Computed band gap and mean nearest-neighbour distance for crystals that contain potassium

The table below lists the band gap and mean nearest-neighbour distance of 9 crystals that contain potassium, all calculated with PBEsol in CP2K. Band gaps calculated with PBEsol are usually smaller than measured ones.

```
crystal	structure	band gap (eV)	mean nearest-neighbour distance (Å)
KI	rock salt	3.756	3.5206
K4HgP2	R-3m	0.969	2.9071
K2S	antifluorite	2.302	3.1867
K6SiTe	Pmmm	0.000	3.3554
KCdBi	P4/nmm	0.000	3.2399
KTaO3	cubic perovskite	2.101	2.1508
KLaTi2O6	P4/mmm	1.755	2.0950
KLiTiN2	P-4m2	1.923	2.1313
K2O	antifluorite	1.852	2.7483
```

The mean nearest-neighbour distance does not follow the band gap in any recognisable way here.